# Computed mean nearest-neighbour distance, formation energy and density for crystals of space group P3m1 that contain oxygen

For 15 crystals of space group P3m1 that contain oxygen, the table gives the mean nearest-neighbour distance, formation energy and density as calculated with MACE-MPA-0 in MACE 0.3.16. Mean atomic masses are taken from the formulas, not from the calculations. Calculations of this kind do not establish that each of these crystals can be prepared, and some are purely hypothetical.

| crystal | mean nearest-neighbour distance (Å) | formation energy (eV/atom) | density (g/cm³) | mean atomic mass (u) |
|---|---|---|---|---|
| Li4SO3 | 1.882 | -1.34 | 2.2 | 13.48 |
| MgZn4O5 | 1.999 | -1.81 | 4.9 | 36.58 |
| ScAlO3 | 1.893 | -3.28 | 3.4 | 23.99 |
| Zn2Cd3SnO6 | 2.123 | -1.23 | 6.0 | 56.89 |
| YScTi2O6 | 2.166 | -3.14 | 4.9 | 32.56 |
| Zr2SiGeO8 | 1.787 | -2.68 | 2.3 | 34.26 |
| LuBiO3 | 2.291 | -2.51 | 10.1 | 86.39 |
| Zn2SnO3 | 2.057 | -1.36 | 5.7 | 49.58 |
| MgCd5O6 | 2.164 | -1.39 | 5.8 | 56.86 |
| Si2GePbO8 | 1.698 | -1.93 | 3.0 | 38.67 |
| MgZn2CdO4 | 2.019 | -1.74 | 5.1 | 41.43 |
| LaScAl2O6 | 2.082 | -2.92 | 4.9 | 33.38 |
| Cu5SnO6 | 1.976 | -0.66 | 5.6 | 44.37 |
| Mg3Zn4CdO8 | 2.003 | -1.96 | 4.7 | 35.93 |
| ZrHfTiPb3O9 | 2.090 | -2.59 | 8.4 | 72.21 |

Of all entries, LuBiO3 has the largest mean nearest-neighbour distance and Si2GePbO8 the smallest mean nearest-neighbour distance, with 2.291 Å and 1.698 Å. Crystals with a larger mean nearest-neighbour distance tend to have a higher density. YScTi2O6 runs against this tendency: its mean nearest-neighbour distance is larger than that of Zn2SnO3 (2.166 Å vs. 2.057 Å), but its density is lower (4.9 g/cm³ vs. 5.7 g/cm³). Likewise, LaScAl2O6 has a larger mean nearest-neighbour distance than Cu5SnO6 (2.082 Å vs. 1.976 Å) but a lower density (4.9 g/cm³ vs. 5.6 g/cm³). With almost equal mean nearest-neighbour distance (2.082 Å vs. 2.090 Å), LaScAl2O6 and ZrHfTiPb3O9 still differ clearly in density (4.9 g/cm³ vs. 8.4 g/cm³).